**Volume per atom and density in a set of crystals that contain iridium**

Below are the volume per atom and density of 6 crystals that contain iridium. They were calculated with PBE. The program was the unnamed code. The column for mean atomic mass needs no calculation. It is taken from the chemical formula. PBE usually gives volumes slightly larger than measured. Its densities are therefore slightly too low.

| crystal | structure | volume per atom (Å³) | density (g/cm³) | mean atomic mass (u) |
|---|---|---|---|---|
| PtIr2 | fluorite | 17.6 | 18.20 | 193.17 |
| IrRu2 | CdI2 type | 14.1 | 15.51 | 131.45 |
| Cu3AgPd4Pt2Ir2 | Cm | 14.7 | 14.14 | 124.90 |
| Ag2Ir | I4/mmm | 16.5 | 13.71 | 135.99 |
| CdIr | P6/mmm | 20.2 | 12.53 | 152.31 |
| IrSe | zinc blende | 21.5 | 10.46 | 135.60 |

Where the density is higher, the volume per atom is usually smaller. Compare PtIr2 with Cu3AgPd4Pt2Ir2. The density is higher for PtIr2 (18.20 g/cm³ against 14.14 g/cm³). The volume per atom is larger for PtIr2 (17.6 Å³ against 14.7 Å³). This runs against the tendency. PtIr2 is denser than Cu3AgPd4Pt2Ir2, although its volume per atom is larger. The reason is the atomic mass. The mean atomic mass of PtIr2 is 193.17 u, against 124.90 u for Cu3AgPd4Pt2Ir2. Since density is mean atomic mass over volume per atom, this explains the difference. The volume per atom ranges from 14.1 Å³ for IrRu2 to 21.5 Å³ for IrSe.